Calculations with PBEsol in VASP give the effective hole mass and minimum direct gap of 13 crystals that contain aluminium. The table collects the results.

| crystal | structure | hole mass (mₑ) | minimum direct gap (eV) |
|---|---|---|---|
| TaNbAl2O8 | Immm | 1.643 | 1.568 |
| BaLaAlO4 | I4mm | 1.197 | 2.786 |
| LaAl2BiO6 | P4/nbm | 1.020 | 3.178 |
| LuAlGa2S6 | R3 | 0.894 | 1.337 |
| Al3GaS6 | R-3 | 0.690 | 1.353 |
| AlGa2N3 | P6_3mc | 0.570 | 2.482 |
| AlAuS2 | I-42d | 0.437 | 0.729 |
| AlGaIn2N4 | I-4 | 0.325 | 0.951 |
| Al5GaSb4P2 | Cm | 0.249 | 0.431 |
| Al2Ga4SbP5 | Cm | 0.202 | 0.602 |
| Al3Ga2As4P | R3m | 0.185 | 1.170 |
| AlGaCu2Te2Se2 | C2 | 0.169 | 0.413 |
| Ga3AlAs4 | I-42m | 0.114 | 0.777 |

At the top of the range lies LaAl2BiO6, with a minimum direct gap of 3.178 eV. At the bottom lies AlGaCu2Te2Se2, with 0.413 eV. The effective hole mass and the minimum direct gap tend to rise together. Where the effective hole mass is larger, the minimum direct gap is mostly larger too. AlAuS2 is an exception. Its effective hole mass is larger than that of Al3Ga2As4P (0.437 mₑ against 0.185 mₑ). Yet its minimum direct gap, 0.729 eV, is smaller than that of Al3Ga2As4P, 1.170 eV. Of the crystals listed, 3 contain oxygen. Their mean minimum direct gap is 2.511 eV. The mean for the remainder is 1.024 eV. Calculations of this kind do not show whether all of these crystals can be made. Some of them exist only on paper.